**Elemental crystals: volume per atom and density**

Calculations with the unnamed code at the BLYP+D3(BJ) level furnish the volume per atom and density of the 11 elemental crystals collected in the following table.

```
crystal  structure  volume per atom (Å³)  density (g/cm³)
Be             bcc                   6.8              2.2
C             Fmmm                   8.7              2.3
Cu             hcp                  11.1              9.5
Cu            Cmcm                  11.7              9.0
Mo             bcc                  15.3             10.4
Ti             bcc                  15.3              5.2
Ti             hcp                  15.6              5.1
Mo          P6/mmm                  16.2              9.8
Sn         diamond                  35.9              5.5
I             Fmmm                  37.5              5.6
Rb          I4/mmm                  79.7              1.8
```

- No crystal in the table exceeds Mo (bcc) in density (10.4 g/cm³), and none falls below Rb (1.8 g/cm³).
- As far as these crystals are concerned, the volume per atom and the density seem to vary independently.
- In g/cm³, the density is 1.6605 times the ratio of the mean atomic mass in u to the volume per atom in Å³.